# Results: basal-plane Drude plasma energy, c-axis phonon-limited resistivity at 300 K, product of resistivity and mean free path and density of crystals of two elements

The table below lists the basal-plane Drude plasma energy, c-axis phonon-limited resistivity at 300 K, product of resistivity and mean free path and density of 8 crystals of two elements, as calculated with PBEsol in the unnamed plane-wave code.

```
crystal,structure,basal-plane Drude plasma energy (eV),c-axis phonon-limited resistivity at 300 K (μΩ cm),resistivity × mean free path (×10⁻¹⁶ Ω m²),density (g/cm³)
RhRu5,R32,6.758,7.22,5.7,12.6
NbW,P4/mmm,7.587,8.96,7.7,14.0
TiS,P4/nmm,6.245,220.60,8.3,4.5
Ta3Mo2,I4/mmm,7.673,10.17,6.7,14.7
SnAs,I4mm,8.553,44.89,12.9,6.6
TiAl,NiAs type,5.403,61.24,8.0,3.8
Ti2O,CdI2 type,2.971,14.34,16.2,5.2
SnSb,I4mm,8.419,58.09,13.2,6.8
```

The c-axis phonon-limited resistivities at 300 K roughly run against the densities, with the lower c-axis phonon-limited resistivities at 300 K found mostly among the crystals of higher density. Compare Ta3Mo2 and RhRu5: the density is higher for Ta3Mo2 (14.7 g/cm³ against 12.6 g/cm³), whereas the c-axis phonon-limited resistivity at 300 K of Ta3Mo2 is higher (10.17 μΩ cm against 7.22 μΩ cm). This does not follow the tendency.

SnSb and Ti2O likewise depart from the tendency. The density of SnSb is higher (6.8 g/cm³ versus 5.2 g/cm³), but its c-axis phonon-limited resistivity at 300 K of 58.09 μΩ cm is higher than the 14.34 μΩ cm obtained for Ti2O. For the subset of 3 crystals that contain titanium, the average density amounts to 4.5 g/cm³, whereas the other crystals average 10.9 g/cm³.